This table gives the Debye temperature, elastic constant C44 and longitudinal speed of sound of 9 crystals that contain silicon. The figures were calculated, using PET-OMat-S within UPET.

| crystal | structure | elastic Debye temperature (K) | C44 (GPa) | longitudinal speed of sound (km/s) |
|---|---|---|---|---|
| CoNiRuSi6 | I4mm | 414.2 | 65.97 | 6.367 |
| Co3IrSi4 | R3 | 490.1 | 95.45 | 6.358 |
| Co2Ni2RuSi10 | R3m | 423.1 | 48.88 | 6.445 |
| NbSi3N4 | Pm-3m | 549.0 | 41.90 | 7.276 |
| TaNi6Si3Ge3 | P-6m2 | 424.6 | 82.17 | 5.606 |
| V3WSi2C2 | P3m1 | 583.5 | 162.50 | 7.056 |
| VNiSi | P-62m | 569.6 | 134.62 | 7.139 |
| Pt4SiGe | P4/mmm | 256.7 | 48.78 | 4.161 |
| Ti2Pt2SiGe | R3m | 334.1 | 55.88 | 5.106 |

- The longitudinal speed of sound ranges from 4.161 km/s for Pt4SiGe up to 7.276 km/s for NbSi3N4.
- There is a tendency, rather than a strict rule, for a higher Debye temperature to accompany a higher longitudinal speed of sound.
- Compare Co3IrSi4 with Co2Ni2RuSi10. The Debye temperature is 490.1 K for Co3IrSi4 and 423.1 K for Co2Ni2RuSi10, so Co3IrSi4 has the higher Debye temperature, but its longitudinal speed of sound is lower: 6.358 km/s against 6.445 km/s.
- Averaged over the 3 crystals that contain germanium, the longitudinal speed of sound is 4.958 km/s. For the remaining crystals it is 6.774 km/s.